## Crystals of space group R3m and their formation energy, density and volume per atom

Below you will find 13 crystals of space group R3m. Their formation energy, density and volume per atom were computed with PBE in VASP 6.6.1. We list the mean atomic mass for reference. It is obtained from the formula alone.

```
crystal      mean atomic mass (u)  formation energy (eV/atom)  density (g/cm³)  volume per atom (Å³)
Hg5Te4S                       155                      -0.133             7.37                  34.8
In5Sb3P2                      100                      -0.115             5.15                  32.3
Mg3Cd4Se5S2                    70                      -0.905             4.24                  27.4
CuSbSe2                        86                      -0.023             5.31                  26.8
Ga5Sb2As3                      82                      -0.240             5.17                  26.3
Ga3In2As4P                     77                      -0.272             5.02                  25.5
MgZn3HgS5                      58                      -0.764             4.38                  22.0
YSc2Al2As5                     61                      -0.860             4.88                  20.7
Cu5Se2S3                       57                      -0.156             5.02                  18.9
GeSnN2                         55                       0.168             5.09                  17.9
LiYNCl                         36                      -1.573             3.61                  16.7
Ca2Zn2CdO5                     40                      -1.834             4.32                  15.5
Hf2TaNbC2N2                    85                      -1.149            12.27                  11.5
```

- The volume per atom ranges from 11.5 Å³ for Hf2TaNbC2N2 up to 34.8 Å³ for Hg5Te4S.
- On the whole, a higher mean atomic mass goes with a larger volume per atom in this table. Expect some exceptions.
- An example that breaks the pattern: Hf2TaNbC2N2 (mean atomic mass 85 u, volume per atom 11.5 Å³) and MgZn3HgS5 (mean atomic mass 58 u, volume per atom 22.0 Å³). Although the mean atomic mass of Hf2TaNbC2N2 is higher, its volume per atom is smaller.
- Taking only the 3 crystals that contain nitrogen, the mean volume per atom comes to 15.4 Å³. The rest of the table gives 25.0 Å³.